## Mean nearest-neighbour distance, elastic constant C33 and density in a set of crystals of space group R3m that contain lead

This table covers mean nearest-neighbour distance, elastic constant C33 and density for 12 crystals of space group R3m that contain lead. The numbers come from calculations. They were run in SevenNet with SevenNet-l3i5. The atomic mass values are not results of the calculations. They follow from the composition in the formula.

\begin{tabular}{lrrrr}
\hline
crystal & mean nearest-neighbour distance (Å) & C33 (GPa) & mean atomic mass (u) & density (g/cm³) \\
\hline
CdPbTe2 & 2.9444 & 44.0 & 143.7 & 5.7 \\
MgPbSeS & 2.7841 & 87.8 & 85.6 & 5.9 \\
CdPbSe2 & 2.7700 & 62.2 & 119.4 & 5.7 \\
SiSn2Pb & 2.7075 & 64.2 & 118.2 & 5.7 \\
Ge2SnPb & 2.6913 & 68.1 & 117.8 & 6.3 \\
Ge4Sn5Pb & 2.6895 & 64.9 & 109.1 & 5.8 \\
GaPd5Pb & 2.6337 & 186.0 & 115.6 & 11.6 \\
Zn4PbTe2Se3 & 2.5958 & 71.4 & 96.1 & 5.6 \\
Pd5SiPb & 2.5509 & 162.8 & 109.6 & 10.7 \\
GePb2C & 2.5151 & 55.7 & 124.8 & 7.9 \\
HfTiPb2O6 & 2.0745 & 183.8 & 73.7 & 9.0 \\
SiPbC2 & 1.9958 & 299.5 & 64.8 & 7.7 \\
\hline
\end{tabular}

The mean atomic mass tends to go against the elastic constant C33. Crystals whose elastic constant C33 is higher mostly have a mean atomic mass that is lower. An exception is GaPd5Pb compared with MgPbSeS. Its elastic constant C33 is higher: 186.0 GPa versus 87.8 GPa. Its mean atomic mass is higher: 115.6 u versus 85.6 u. Group the crystals by whether they contain silicon. The 3 that do average 175.5 GPa in elastic constant C33. The others average 91.5 GPa. The top value of the elastic constant C33 belongs to SiPbC2: 299.5 GPa. The bottom value belongs to CdPbTe2: 44.0 GPa. The elastic constant C33 of GaPd5Pb is 186.0 GPa. The elastic constant C33 of HfTiPb2O6 is 183.8 GPa, nearly the same. The mean atomic mass is 115.6 u for GaPd5Pb and 73.7 u for HfTiPb2O6. These calculations do not show whether every crystal here can be made. Some exist only on paper.